**Density of states near the Fermi level and work function of films that contain tungsten**

This table gives 18 films that contain tungsten with their density of states near the Fermi level and work function, calculated in VASP with optB86b-vdW. Relaxation of the structures was done earlier, with PBE.

<table>
<tr><th>crystal</th><th>crystal structure</th><th>film</th><th>DOS within 0.2 eV of the Fermi level (states/eV per atom)</th><th>work function (eV)</th></tr>
<tr><td>FeWMo(001)</td><td>–</td><td>13 Å, W at the surface</td><td>0.9</td><td>5.40</td></tr>
<tr><td>IrW(001)</td><td>Pmma</td><td>9.7 Å</td><td>0.9</td><td>5.33</td></tr>
<tr><td>AuW3(111)</td><td>–</td><td>7 Å, Au at the surface</td><td>0.9</td><td>5.05</td></tr>
<tr><td>TaW2(001)</td><td>Fmmm</td><td>20.4 Å</td><td>0.6</td><td>5.02</td></tr>
<tr><td>WSiGe(100)</td><td>I4mm</td><td>8.2 Å</td><td>0.6</td><td>5.01</td></tr>
<tr><td>WMoSi2As2(100)</td><td>–</td><td>8 Å, As at the surface</td><td>0.7</td><td>4.94</td></tr>
<tr><td>W2MoSi6(100)</td><td>C2/m</td><td>17.8 Å</td><td>0.3</td><td>4.91</td></tr>
<tr><td>WGe2(100)</td><td>I4/mmm</td><td>5.0 Å</td><td>0.5</td><td>4.85</td></tr>
<tr><td>Ag2W3(110)</td><td>–</td><td>11 Å, Ag at the surface</td><td>0.7</td><td>4.80</td></tr>
<tr><td>TaNbWGe6(001)</td><td>–</td><td>14 Å, W at the surface</td><td>0.5</td><td>4.80</td></tr>
<tr><td>WMoSi4(100)</td><td>–</td><td>8 Å, Si at the surface</td><td>0.5</td><td>4.65</td></tr>
<tr><td>FeW3(111)</td><td>–</td><td>7 Å, Fe at the surface</td><td>1.0</td><td>4.62</td></tr>
<tr><td>WMoSi2Ge2(100)</td><td>–</td><td>8 Å, Ge at the surface</td><td>0.6</td><td>4.60</td></tr>
<tr><td>TaW2Si6(001)</td><td>Fmmm</td><td>20.7 Å</td><td>0.4</td><td>4.59</td></tr>
<tr><td>Ta2W(001)</td><td>–</td><td>10 Å, W at the surface</td><td>1.4</td><td>4.28</td></tr>
<tr><td>WPb2(0001)</td><td>P6_222</td><td>5.1 Å</td><td>1.1</td><td>4.14</td></tr>
<tr><td>AlWN2(11-20)</td><td>P3m1</td><td>9.0 Å</td><td>0.3</td><td>3.89</td></tr>
<tr><td>NbWO4(100)</td><td>I-4m2</td><td>8.0 Å</td><td>0.3</td><td>3.86</td></tr>
</table>

In this set, work function does not follow density of states near the Fermi level in any clear way. The work function of FeWMo(001), 5.40 eV, is the largest in the table. That of NbWO4(100), 3.86 eV, is the smallest.